Formation energy, phonon-limited resistivity at 300 K and Debye temperature of crystals that contain tantalum: calculated values

Scope: 19 crystals that contain tantalum. Quantities: formation energy, phonon-limited resistivity at 300 K and Debye temperature. Method: PBEsol, run in the unnamed plane-wave code. The mean atomic mass is given for reference. It comes from the formula, not from the calculations.

| crystal | formation energy (eV/atom) | resistivity from phonons at 300 K (μΩ cm) | elastic Debye temperature (K) | mean atomic mass (u) |
|---|---|---|---|---|
| TaNi6Si4 (P-6m2) | -0.60 | 40.8 | 470 | 59 |
| TaNb2C3 (P-3m1) | -0.65 | 19.0 | 696 | 67 |
| TaMo2N3 (P-62m) | -0.78 | 23.3 | 634 | 69 |
| TiTa2N3 (Amm2) | -1.40 | 29.2 | 644 | 75 |
| TaWMo2P4 (Pmm2) | -0.75 | 18.9 | 514 | 85 |
| TaCo2Cu (P4/mmm) | -0.17 | 10.1 | 446 | 91 |
| Ta2P3 (P-6m2) | -0.71 | 53.2 | 399 | 91 |
| TaC (rock salt) | -0.69 | 15.0 | 591 | 96 |
| Ta3W2N5 (P-6m2) | -0.89 | 91.8 | 543 | 98 |
| TiTa3N2 (P3m1) | -1.10 | 19.3 | 434 | 103 |
| Ta3VN2 (P3m1) | -0.94 | 17.6 | 443 | 104 |
| TaWGe4 (P4/mmm) | -0.16 | 18.1 | 454 | 109 |
| TaNbMo4 (Cmmm) | -0.14 | 4.3 | 412 | 110 |
| TaNb2 (cubic Laves) | 0.12 | 24.9 | 301 | 122 |
| Ta3WC2 (P3m1) | -0.53 | 15.6 | 440 | 125 |
| TiTaIrMo (F-43m) | -0.58 | 10.4 | 396 | 129 |
| Ta2Mo3 (I4/mmm) | -0.19 | 5.2 | 374 | 130 |
| MgTaPt2 (P4/mmm) | -0.75 | 8.9 | 328 | 149 |
| TaNb2W5 (I4/mmm) | -0.08 | 3.7 | 344 | 161 |

As a rule, the phonon-limited resistivity at 300 K is lower for the crystals whose mean atomic mass is higher. One exception is TaNb2 against TaCo2Cu: TaNb2 has the higher mean atomic mass (122 u against 91 u), yet its phonon-limited resistivity at 300 K is higher (24.9 μΩ cm against 10.1 μΩ cm). The phonon-limited resistivity at 300 K ranges from 3.7 μΩ cm for TaNb2W5 to 91.8 μΩ cm for Ta3W2N5.